# Results for point defects in crystals that contain hafnium: maximum gap near the Fermi level and substitution energy

We calculate maximum gap near the Fermi level and substitution energy for 12 point defects in crystals that contain hafnium with r2SCAN+D3(BJ), running GPAW 26.7.0, and list the results below.

```
crystal     crystal structure                      defect  max. gap near the Fermi level (eV)  substitution energy (eV)
HfSnSeS3                 P3m1  Cl-doped, cell of 24 atoms                               0.975                      0.08
ZrHfS4                  P-3m1  Se-doped, cell of 24 atoms                               1.150                      0.52
ZrHf2SeS5                P3m1   I-doped, cell of 36 atoms                               1.016                      0.59
HfSnSe4                 P-3m1  Te-doped, cell of 24 atoms                               0.471                      0.89
HfSe2               CdI2 type   I-doped, cell of 27 atoms                               0.891                      0.61
HfSnS4                   P3m1   P-doped, cell of 24 atoms                               0.726                      3.08
HfPtSe2S2                  Pm  Sb-doped, cell of 24 atoms                               0.266                      1.68
HfTiS4                  P-3m1  Sc-doped, cell of 24 atoms                               0.672                     -0.42
Zr2HfS6                 P-3m1  Bi-doped, cell of 36 atoms                               1.014                      5.47
HfSeS                  P2_1/m  Cl-doped, cell of 24 atoms                               1.131                      0.09
ZrHfSe2S2               P-3m1  Cl-doped, cell of 24 atoms                               0.865                     -0.43
ZrHf2Se4S2                 Cm  As-doped, cell of 27 atoms                               0.712                      2.41
```

In this table the substitution energy and the maximum gap near the Fermi level show no clear relation. The substitution energy spans from -0.43 eV for Cl-doped ZrHfSe2S2 to 5.47 eV for Bi-doped Zr2HfS6. We treat the defects as neutral and take their energies for atoms exchanged with the pure elements.